UPET was used with PET-OMAD-S to calculate the lattice parameter b, volume per atom and bulk modulus of 15 crystals of space group Fmmm that contain silicon. The table gives the results.

| crystal | b (Å) | volume per atom (Å³) | bulk modulus (GPa) |
|---|---|---|---|
| NbW2Si6 | 7.9106 | 13.7 | 195.5 |
| TaMoSi | 8.4461 | 15.0 | 213.2 |
| ZrTa3Si2Ge2 | 7.6594 | 16.5 | 164.2 |
| HfMoSi | 8.4314 | 15.9 | 173.8 |
| VW2Si6 | 7.7845 | 13.1 | 202.3 |
| TaW2Si6 | 7.9161 | 13.7 | 201.1 |
| HfTaSi | 8.7587 | 16.9 | 161.2 |
| Pt6Si2Ge | 6.0410 | 15.6 | 208.2 |
| NbW2Mo2Si10 | 7.8749 | 13.5 | 198.5 |
| Zr3TaSi2Ge2 | 7.5535 | 17.5 | 133.5 |
| TaNbSi | 8.6384 | 15.9 | 171.6 |
| ZrTaSi | 8.7428 | 17.1 | 152.8 |
| NbMoSi | 8.4136 | 15.0 | 195.6 |
| TiMoSi | 8.2505 | 14.5 | 178.0 |
| ZrMoSi | 8.4110 | 16.1 | 166.0 |

In most pairs of crystals, the one with the larger volume per atom has the lower bulk modulus. Pt6Si2Ge and NbW2Si6 break the tendency. With 15.6 Å³, the volume per atom of Pt6Si2Ge is larger than the 13.7 Å³ of NbW2Si6. Its bulk modulus, 208.2 GPa, is higher than the 195.5 GPa of NbW2Si6. The mean bulk modulus is 154.1 GPa for the 4 crystals that contain zirconium. It is 190.8 GPa for the remaining ones. Some of these crystals exist only on paper. Calculations of this kind do not show which can be made.